### Surface energy and mean nearest-neighbour distance in a set of films with (110) faces

This section reports calculated surface energy and mean nearest-neighbour distance for 8 films with (110) faces. All values come from CHGNet 0.3.0+D3(BJ) calculations carried out in the chgnet package.

| crystal | crystal structure | film | surface energy (J/m²) | mean nearest-neighbour distance (Å) |
|---|---|---|---|---|
| LiAgTe(110) | half-Heusler | 4.6 Å | 0.40 | 2.7596 |
| ZnSe(110) | zinc blende | 8.0 Å | 0.50 | 2.4195 |
| AlSb(110) | zinc blende | 8.7 Å | 0.53 | 2.6194 |
| MgSiAs2(110) | I-42d | 10.5 Å | 0.67 | 2.3833 |
| GaP(110) | zinc blende | 9.6 Å | 0.69 | 2.3357 |
| BeSe(110) | zinc blende | 3.6 Å | 0.70 | 2.1033 |
| TaBiO4(110) | I4_1/amd | 10.6 Å | 0.76 | 1.9325 |
| Sc2Si2O7(110) | C2/m | 10.1 Å | 0.92 | 1.7140 |

Of the crystals listed, Sc2Si2O7(110) has the highest surface energy, at 0.92 J/m², and LiAgTe(110) the lowest surface energy, at 0.40 J/m². Taken as a whole, the table suggests that a lower surface energy usually accompanies a larger mean nearest-neighbour distance. One departure from the trend involves AlSb(110) and ZnSe(110). The mean nearest-neighbour distance is 2.6194 Å for AlSb(110) and 2.4195 Å for ZnSe(110), whereas the surface energy is 0.53 J/m² and 0.50 J/m² respectively, so the surface energy of AlSb(110) is higher despite its larger mean nearest-neighbour distance.